# Table of density and volume per atom for crystals that contain titanium

We calculated the density and volume per atom of 8 crystals that contain titanium with PBEsol, using VASP, and the results are given below. The mean atomic mass came from the formula, not from the calculations.

| crystal | structure | density (g/cm³) | mean atomic mass (u) | volume per atom (Å³) |
|---|---|---|---|---|
| ZrHfTi2Pb4O12 | I4mm | 8.59 | 69.3 | 13.4 |
| TiPd | Pmma | 8.50 | 77.1 | 15.1 |
| TiTa3Si8 | C222 | 7.95 | 67.9 | 14.2 |
| HfTiSe4 | Cmmm | 6.36 | 90.4 | 23.6 |
| Sr3TiNb2O9 | P-3m1 | 5.63 | 42.7 | 12.6 |
| Ti2GaAgO6 | P4/mmm | 5.52 | 36.9 | 11.1 |
| KYTi2O6 | I-42m | 4.70 | 32.0 | 11.3 |
| Ti3VSi8 | Pmm2 | 4.26 | 34.9 | 13.6 |

At the top of the range in volume per atom stood HfTiSe4 with 23.6 Å³, and at the bottom Ti2GaAgO6 with 11.1 Å³. Where the mean atomic mass was higher, the volume per atom was usually larger too. One exception was Sr3TiNb2O9: its mean atomic mass was higher than that of Ti3VSi8 (42.7 u against 34.9 u), yet its volume per atom was smaller (12.6 Å³ against 13.6 Å³). Taken as a group, the 4 crystals that contain oxygen averaged 12.1 Å³ in volume per atom, the remaining ones 16.6 Å³.